### Results for crystals of two elements: band gaps

I computed the band gaps for 7 crystals of two elements with HSE06, using the unnamed code, and collect the results in the following table. Before these calculations, I relaxed the crystal structures with rVV10. The column of mean atomic mass needs no calculation, since the formula determines it.

```
crystal	band gap (eV)	mean atomic mass (u)
CdI2 (R-3m)	3.1	122
SnO (Pmn2_1)	2.2	67
SnO (Cmc2_1)	2.1	67
AlP (P6_3/mmc)	1.6	29
GaP (P6_3/mmc)	1.2	50
SnS (NiAs type)	0.0	75
GeTe (R-3m)	0.0	100
```

I looked for a connection between the mean atomic mass and the band gap but see none that is clear.